For 8 crystals that contain magnesium, we calculated the mean nearest-neighbour distance and formation energy. The calculations used MACE-MPA-0 and were carried out in MACE.

| crystal | structure | mean nearest-neighbour distance (Å) | formation energy (eV/atom) |
|---|---|---|---|
| MgO | R-3m | 2.13 | -2.7750 |
| Mg3Se2S | I-4m2 | 2.54 | -1.3065 |
| MgIn2GeO6 | P4/mmm | 2.01 | -1.4436 |
| Mg2Zn3CdO6 | C2 | 2.01 | -1.8842 |
| Mg4As2Te | P4/mmm | 2.78 | -0.3826 |
| MgAg2SiS4 | Aem2 | 2.28 | -0.6464 |
| CaMgAsI | Pmm2 | 2.73 | -0.9513 |
| Mg3HgTe4 | R3m | 2.82 | -0.7178 |

As a rule, the formation energy is higher where the mean nearest-neighbour distance is larger. The tendency does not hold for CaMgAsI and MgAg2SiS4. Of the two, CaMgAsI has the larger mean nearest-neighbour distance, at 2.73 Å compared with 2.28 Å. But its formation energy of -0.9513 eV/atom is lower than the -0.6464 eV/atom of MgAg2SiS4.